## Table of net spin moment per atom, density of states near the Fermi level, minimum optical phonon frequency and degree of spin polarisation near the Fermi level for crystals of the Cu3Au type

The table below gives calculated net spin moment per atom, density of states near the Fermi level, minimum optical phonon frequency and degree of spin polarisation near the Fermi level for 6 crystals of the Cu3Au type, obtained with r2SCAN as implemented in the unnamed code.

| crystal | net moment per atom (μB) | DOS within 0.2 eV of the Fermi level (states/eV per atom) | min. optical phonon at Γ (cm⁻¹) | degree of spin polarisation (%) |
|---|---|---|---|---|
| GaNi3 | 0.2 | 0.6 | 183.5 | 61 |
| Al3Mo | 0.3 | 0.5 | 215.0 | 9 |
| MnBe3 | 0.3 | 0.3 | 474.9 | 16 |
| TiCu3 | 0.4 | 1.2 | 140.7 | 42 |
| FePt3 | 1.2 | 0.8 | 106.2 | 21 |
| Co3Pt | 1.6 | 0.7 | 124.5 | 74 |

Sorting the table by minimum optical phonon frequency shows that the density of states near the Fermi level is mostly lower where the minimum optical phonon frequency is higher, though not in every case. One counter-example is TiCu3, whose minimum optical phonon frequency of 140.7 cm⁻¹ is higher than the 106.2 cm⁻¹ of FePt3. Even so, its density of states near the Fermi level is higher, at 1.2 states/eV per atom compared with 0.8 states/eV per atom. Of the crystals listed, FePt3 has the lowest minimum optical phonon frequency (106.2 cm⁻¹) and MnBe3 the highest (474.9 cm⁻¹).